This table lists maximum atomic spin moment, work function and density of states near the Fermi level for 8 films that contain iron. All values were calculated with revPBE in GPAW. Geometries were taken from a PBEsol relaxation done beforehand.

```
crystal         crystal structure                     film  max. spin moment of an atom (μB)  work function (eV)  DOS within 0.2 eV of the Fermi level (states/eV per atom)
FeCo3(11-20)                P-6m2                    3.7 Å                              2.85                 3.1                                                      1.135
Mn2Fe3Rh5(110)                  –  10 Å, Mn at the surface                              3.67                 4.4                                                      0.945
FeRh(110)                       –  10 Å, Fe at the surface                              3.17                 4.7                                                      0.847
FeO(101)                 P4_2/mmc                    9.7 Å                              3.07                 4.4                                                      0.725
Fe2As(001)                 P4/nmm                    5.8 Å                              2.39                 4.0                                                      0.711
Fe3NiB4(001)                    –   8 Å, Ni at the surface                              1.78                 4.9                                                      0.651
MnFe3B4(001)                    –   8 Å, Mn at the surface                              2.61                 4.5                                                      0.602
FeB(001)                     Pnma                    4.0 Å                              2.28                 4.5                                                      0.379
```

The maximum atomic spin moments mostly follow the densities of states near the Fermi level. A crystal with a higher density of states near the Fermi level usually has a larger maximum atomic spin moment. FeCo3(11-20) and FeRh(110) run against this tendency. The density of states near the Fermi level of FeCo3(11-20) is higher, at 1.135 states/eV per atom against 0.847 states/eV per atom. Yet its maximum atomic spin moment is smaller, at 2.85 μB against 3.17 μB. The mean maximum atomic spin moment is 2.22 μB for the 3 crystals that contain boron. For the remaining crystals it is 3.03 μB.